Listed below are the calculated estimated Vickers hardness, minimum optical phonon frequency and longitudinal speed of sound of 10 crystals of space group Pmn2_1. The calculations were done with PET-OMAD-S in UPET 0.3.1.

```
crystal     estimated Vickers hardness (GPa)  min. optical phonon at Γ (cm⁻¹)  longitudinal speed of sound (km/s)
In2AsP                                     4                            48.15                               4.274
GeSn2C                                     6                            48.57                               4.560
AlGa2SbAs2                                 5                            47.59                               4.638
Si2Ge3Sn                                   5                            38.44                               4.924
Ge7C                                       6                            41.74                               4.964
Ga2AsP                                     6                            67.78                               5.093
Ge3C                                       9                            66.81                               5.608
Al2AsP                                     6                            81.74                               6.435
Al2PN                                      8                           112.17                               8.200
B2PN                                      28                           230.93                              11.956
```

The highest minimum optical phonon frequency in the table belongs to B2PN, with 230.93 cm⁻¹, and the lowest minimum optical phonon frequency to Si2Ge3Sn, with 38.44 cm⁻¹. In most cases, a higher longitudinal speed of sound goes together with a higher minimum optical phonon frequency. A comparison of Si2Ge3Sn with In2AsP runs against this tendency: Si2Ge3Sn has a higher longitudinal speed of sound (4.924 km/s against 4.274 km/s), and yet its minimum optical phonon frequency, 38.44 cm⁻¹, is lower than the 48.15 cm⁻¹ of In2AsP.